Calculated maximum atomic spin moment and maximum gap near the Fermi level of point defects in crystals that contain aluminium

The following table summarises the maximum atomic spin moment and maximum gap near the Fermi level obtained so far for 15 point defects in crystals that contain aluminium. Every value comes from a calculation with r2SCAN, run in GPAW 26.7.0. Before these calculations, the crystal structures had been relaxed with PBEsol.

```
crystal	crystal structure	defect	max. spin moment of an atom (μB)	max. gap near the Fermi level (eV)
GaAlP2	Pmn2_1	P vacancy (next to 1 Al and 3 Ga), +1.5% biaxial strain in the (001) plane, cell of 31 atoms	0.126	0.89
AlH6ClO4	C2/c	Cu interstitial, cell of 49 atoms	0.193	1.10
AlGa2P3	I-4m2	P vacancy (next to 2 Al and 2 Ga), cell of 29 atoms	0.108	1.00
Al2O3	R-3c	16.7% P	0.316	1.43
AlGaIn2O6	R3	25% Zn	0.089	2.84
AlGa4InN6	Cm	N interstitial, cell of 37 atoms	0.255	0.49
Al2Ga5As7	R3m	Ga vacancy (site 4 of 5), cell of 41 atoms	0.118	0.50
AlGa5N6	Cm	Ga vacancy (site 4 of 5), cell of 35 atoms	0.269	1.65
AlTlF4	I4/mcm	Tl vacancy, cell of 23 atoms	0.224	4.06
Al2Ga3N5	Cm	Cd-doped, cell of 30 atoms	0.083	2.59
GaAlN2	Cm	Al vacancy (site 3 of 3), cell of 23 atoms	0.273	1.42
AlGa5P6	P3m1	P vacancy (site 5 of 6), cell of 35 atoms	0.062	0.88
GaAl3N4	Pm-3m	N interstitial, cell of 33 atoms	0.130	1.63
Al2AsP	P-4m2	As vacancy, cell of 31 atoms	0.048	0.25
AlGaO3	C2/m	Pb-doped, cell of 30 atoms	0.245	1.77
```

The largest maximum gap near the Fermi level in the table belongs to the Tl vacancy in AlTlF4 (4.06 eV), and the smallest to the As vacancy in Al2AsP (0.25 eV). We see no clear relation between the maximum gap near the Fermi level and the maximum atomic spin moment in this table. Although the maximum gap near the Fermi level of the Ga vacancy in AlGa5N6 (1.65 eV) is very close to that of the N interstitial in GaAl3N4 (1.63 eV), the two differ clearly in maximum atomic spin moment, with 0.269 μB against 0.130 μB. On average, the maximum gap near the Fermi level is 0.76 eV among the 4 crystals that contain phosphorus, compared with 1.77 eV among the rest of the table.